### Calculated distance to the site's neighbours and change in volume per atom for point defects in crystals that contain niobium

We calculate the distance to the site's neighbours and change in volume per atom of 14 point defects in crystals that contain niobium with PBE, using VASP 6.6.1, and collect the results below.

| crystal | crystal structure | defect | mean distance to neighbours (Å) | change in volume (%) |
|---|---|---|---|---|
| NbMo2 | Fmmm | 12.5% Ta | 2.7974 | 0.111 |
| Nb3AsP2 | C2 | 8.33% Si | 2.6013 | 0.375 |
| NbP | I4_1md | Hf-doped, cell of 36 atoms | 2.5864 | 0.742 |
| NbCo3 | P6_3/mmc | W-doped, cell of 24 atoms | 2.5633 | −0.658 |
| NbWCN | Pmm2 | 12.5% Bi | 2.4280 | 3.087 |
| TiTaNbC3 | P3m1 | Pb-doped, cell of 24 atoms | 2.3539 | 3.458 |
| ZrNb5CN5 | P3m1 | 20% O | 2.3395 | 0.667 |
| Na2TaNbO6 | R3 | Mn-doped, cell of 30 atoms | 2.3019 | −1.416 |
| HfTaNbC3 | I4mm | Mo-doped, cell of 30 atoms | 2.2708 | −0.416 |
| TiNbAlC | P-3m1 | 25% Zr | 2.2594 | 2.141 |
| HfNbN2 | P-6m2 | 25% Ta | 2.2082 | −0.002 |
| Nb2O5 | C2/c | Sn-doped, cell of 28 atoms | 2.0813 | 1.362 |
| TaNbO5 | P2/m | 5% H | 2.0131 | −0.249 |
| ScNbB4 | Pmmm | C-doped, cell of 24 atoms | 1.7336 | −0.917 |

At 2.7974 Å, the distance to the site's neighbours of NbMo2 with 12.5% Ta is the largest in the set. C-doped ScNbB4 has the smallest, 1.7336 Å. The table shows no clear relation between the distance to the site's neighbours and the change in volume per atom.